Crystals of space group R-3m: density of states near the Fermi level, volume per atom and elastic constant C12

Listed below are 10 crystals of space group R-3m with their density of states near the Fermi level, volume per atom and elastic constant C12. These are calculated values, obtained with PBE in GPAW 26.7.0. The densities here are likely to be slightly too low, since PBE usually gives volumes somewhat larger than measured.

| crystal | DOS within 0.2 eV of the Fermi level (states/eV per atom) | volume per atom (Å³) | C12 (GPa) |
|---|---|---|---|
| ZrHf | 1.530 | 22.857 | 71.7 |
| AuPt | 0.603 | 16.808 | 150.3 |
| Hg2SeS | 0.466 | 23.043 | 50.8 |
| MgAl | 0.415 | 19.499 | 32.3 |
| AlNi | 0.406 | 12.617 | 100.1 |
| HfTiH4 | 0.384 | 8.072 | 143.4 |
| ZrTaB2 | 0.361 | 13.300 | 110.3 |
| Cd | 0.307 | 23.386 | 40.0 |
| AgAu | 0.279 | 17.970 | 97.1 |
| Sb | 0.062 | 31.715 | 22.8 |

- There is a general tendency for the volume per atom to be smaller where the elastic constant C12 is higher.
- An exception can be seen in AuPt, whose elastic constant C12 (150.3 GPa) is higher than that of AlNi (100.1 GPa), while its volume per atom (16.808 Å³) is larger than that of AlNi (12.617 Å³).
- Likewise, Hg2SeS has a higher elastic constant C12 than MgAl, at 50.8 GPa against 32.3 GPa, but a larger volume per atom, at 23.043 Å³ against 19.499 Å³.